### Calculated Debye temperature, elastic constant C33 and bulk modulus of crystals of four elements

We ran PBEsol calculations in the unnamed code for 17 crystals of four elements and report their Debye temperature, elastic constant C33 and bulk modulus in the following table.

| crystal | structure | elastic Debye temperature (K) | C33 (GPa) | bulk modulus (GPa) |
|---|---|---|---|---|
| Cs4ZrGeCl12 | R-3m | 140 | 20.43 | 11 |
| LiGaSnS4 | I-4 | 250 | 46.49 | 27 |
| AlGaBiP | P3m1 | 244 | 113.65 | 57 |
| GaIn5SbP5 | P3m1 | 274 | 128.42 | 62 |
| Al6Sb3As2P | P3m1 | 333 | 125.03 | 63 |
| Al2Ga3SbP4 | R3m | 383 | 152.24 | 74 |
| Ba2TaInO6 | P4/mmm | 455 | 235.12 | 151 |
| Ba3Zr2TiO9 | P-3m1 | 554 | 293.61 | 168 |
| YSc2BN4 | I4/mmm | 677 | 669.80 | 169 |
| ZnBeGe2N4 | I-4 | 697 | 300.28 | 190 |
| Al3NiPtRh | P4mm | 382 | 224.86 | 195 |
| LuTaSi2O8 | I-4m2 | 583 | 491.33 | 222 |
| TiTaAl2Ru4 | R-3m | 459 | 394.69 | 242 |
| HfV3CN3 | P4mm | 692 | 527.79 | 286 |
| HfVWC3 | P3m1 | 612 | 510.46 | 313 |
| TaNbVC3 | I4mm | 717 | 648.15 | 319 |
| CrMo3C2N2 | P-6m2 | 844 | 865.98 | 372 |

The Debye temperature ranges from 140 K for Cs4ZrGeCl12 to 844 K for CrMo3C2N2. As a rule, the Debye temperature tends to be higher where the elastic constant C33 is higher. Compare HfVWC3 and ZnBeGe2N4: HfVWC3 has a higher elastic constant C33, 510.46 GPa against 300.28 GPa, and still its Debye temperature of 612 K is lower than the 697 K of ZnBeGe2N4. Splitting the table helps here: 4 crystals contain nitrogen, with a mean Debye temperature of 728 K, while the other crystals average 414 K.